# Computed electron–phonon coupling constant, Young's modulus, basal-plane Drude plasma energy and c-axis phonon-limited resistivity at 300 K, crystals of space group I4/mmm

The table lists electron–phonon coupling constant, Young's modulus, basal-plane Drude plasma energy and c-axis phonon-limited resistivity at 300 K for 10 crystals of space group I4/mmm, calculated with PBEsol in the unnamed code.

```
crystal   electron–phonon coupling λ  Young's modulus (GPa)  basal-plane Drude plasma energy (eV)  c-axis phonon-limited resistivity at 300 K (μΩ cm)
Ag3Pt                            0.1                  119.4                                 6.482                                                2.38
TaNi3                            0.2                  275.5                                 4.492                                               12.40
TaGa3                            0.2                  216.7                                 2.623                                               29.29
ZrCo2Si2                         0.2                  298.0                                 3.688                                                7.33
TiH2                             0.2                   72.9                                 3.115                                               22.27
Nb2Mo3                           0.3                  254.6                                 7.546                                                5.63
Pt3Re                            0.3                  404.6                                 6.637                                               19.05
YNi2Si2                          0.4                  192.5                                 4.512                                               11.66
Ta3Pd2                           0.5                  182.5                                 5.701                                               37.04
TiW2                             0.6                  177.6                                 7.150                                               21.59
```

This table shows no consistent relation between the Young's modulus and the c-axis phonon-limited resistivity at 300 K. Pt3Re has the highest Young's modulus (404.6 GPa), TiH2 the lowest (72.9 GPa).